Calculated maximum atomic spin moments of crystals of two elements

The table lists maximum atomic spin moments for 10 crystals of two elements, calculated with LDA in the unnamed code. The geometries were taken from a previous relaxation with PBEsol. The column for mean atomic mass is computed from the formula alone.

```
crystal	mean atomic mass (u)	max. spin moment of an atom (μB)
NiPd (Imma)	82.56	0.837
CrAs (NiAs type)	63.46	2.027
NiPd (R-3m)	82.56	0.818
FePb (P2_13)	131.52	2.219
FeSn (P2_13)	87.28	1.278
TaCo2 (cubic Laves)	99.61	0.222
NiPd (P4/mmm)	82.56	0.781
CrSb (NiAs type)	86.88	2.465
NiPd (Fd-3m)	82.56	0.807
FeGe (P2_13)	64.24	1.020
```

Of all entries, CrSb shows the largest maximum atomic spin moment (2.465 μB) and TaCo2 the smallest (0.222 μB). Within this set, maximum atomic spin moment does not follow mean atomic mass in any clear way. Separating the 4 crystals that contain palladium from the others gives mean maximum atomic spin moments of 0.811 μB and 1.538 μB, respectively. Replacing one element by the next member of its group raises the maximum atomic spin moment at each step: FeGe 1.020 μB, FeSn 1.278 μB, FePb 2.219 μB.